### Density and net spin moment per atom for crystals that contain oxygen

Calculated values (PBE, VASP) of the density and net spin moment per atom are tabulated for 9 crystals that contain oxygen.

| crystal | density (g/cm³) | net moment per atom (μB) |
|---|---|---|
| LiNiP3O9 (R3) | 2.438 | 0.143 |
| VCrO4 (Cmcm) | 3.891 | 0.500 |
| AlFe2O4 (spinel) | 4.634 | 1.286 |
| Ti2NbVO8 (Cmm2) | 4.659 | 0.166 |
| Li2FeNiO4 (I-4m2) | 4.674 | 0.446 |
| TiNbV2O8 (Cmm2) | 4.775 | 0.250 |
| CrNiO3 (R3) | 5.556 | 0.198 |
| TiGa3O6 (R3) | 5.631 | 0.091 |
| ZnCoO2 (R-3m) | 6.584 | 0.750 |

No tendency linking the density to the net spin moment per atom can be made out from these values. Averaged over the 3 crystals that contain titanium, the net spin moment per atom is 0.169 μB. Over the remaining crystals it is 0.554 μB. The net spin moment per atom ranges from 0.091 μB for TiGa3O6 to 1.286 μB for AlFe2O4. The volumes from PBE usually exceed measured values slightly, which makes the densities slightly too low.